# Densities of states near the Fermi level of crystals that contain tin

The table lists densities of states near the Fermi level for 13 crystals that contain tin, calculated with PBE in GPAW. Geometry relaxation was done separately, with PBEsol. The column of mean atomic mass was taken from the formulas, not computed.

```
crystal      structure  DOS within 0.2 eV of the Fermi level (states/eV per atom)  mean atomic mass (u)
Sn2P          I4_1/amd                                                      0.368                 89.46
NiCu4AgSn2        Amm2                                                      0.382                 82.27
Nb3GeSnC3           Pm                                                      0.382                 63.26
SnBi              Cmce                                                      0.524                163.84
Si3Sn5              P1                                                      0.279                 84.73
CdSnTeSe           R3m                                                      0.174                109.42
Ge2SnPb3          P3m1                                                      0.200                147.59
BaNb2SnO6       P4/mmm                                                      0.306                 53.78
NiCu2Sn           Amm2                                                      0.433                 76.12
GeSnC             P3m1                                                      0.373                 67.78
CoNi2Cu3Sn2         Pm                                                      0.598                 75.55
In6Sn             C2/m                                                      0.442                115.38
Nb2SnPbO6       P4/mmm                                                      0.409                 60.77
```

The density of states near the Fermi level and the mean atomic mass do not follow each other in any clear way here. The 3 crystals that contain nickel have a mean density of states near the Fermi level of 0.471 states/eV per atom, the others one of 0.346 states/eV per atom.